### Computed gap between filled and empty levels and maximum shift of a host atom, point defects in crystals that contain platinum

Included here are 11 point defects in crystals that contain platinum, each with its gap between filled and empty levels and maximum shift of a host atom. The calculations were carried out in VASP at the rev-vdW-DF2 level.

```
crystal     crystal structure                                                      defect  gap between filled and empty levels (eV)  max. shift of a host atom (Å)
PtSn3Se8                P-3m1           Pt-on-Sn antisite (site 2 of 2), cell of 36 atoms                                     0.000                           0.21
PtSnSe2S2                P3m1                         Pt-on-Sn antisite, cell of 24 atoms                                     0.570                           0.17
PdPtSe3S                 P2_1                            S interstitial, cell of 25 atoms                                     0.390                           0.98
Pt2SnSe3S3               P3m1                  Pt vacancy (next to 6 S), cell of 35 atoms                                     0.000                           0.42
PtSn2Se2S4              P-3m1                                Pt vacancy, cell of 35 atoms                                     0.106                           0.79
PdPtTe4                P2_1/c                         Te-on-Pd antisite, cell of 24 atoms                                     0.000                           0.26
PtSnS4                  P-3m1                  S vacancy (next to 3 Pt), cell of 23 atoms                                     0.391                           0.05
PtSnSe3S                   Pm           Pt-on-Se antisite (site 3 of 6), cell of 24 atoms                                     0.287                           0.31
HfPtSe2S2                  Pm  Pt-on-S antisite (next to 1 Hf and 2 Pt), cell of 24 atoms                                     0.518                           0.23
PtSn2Se5S                P3m1            S-on-Sn antisite (site 2 of 2), cell of 36 atoms                                     0.000                           0.11
PdPtSe2S2                 P-1           Se-on-Pt antisite (site 2 of 2), cell of 24 atoms                                     0.243                           0.25
```

Of the crystals listed, the S vacancy in PtSnS4 has the smallest maximum shift of a host atom (0.05 Å) and the S interstitial in PdPtSe3S the largest (0.98 Å). Across these entries, gap between filled and empty levels does not follow maximum shift of a host atom in any obvious way.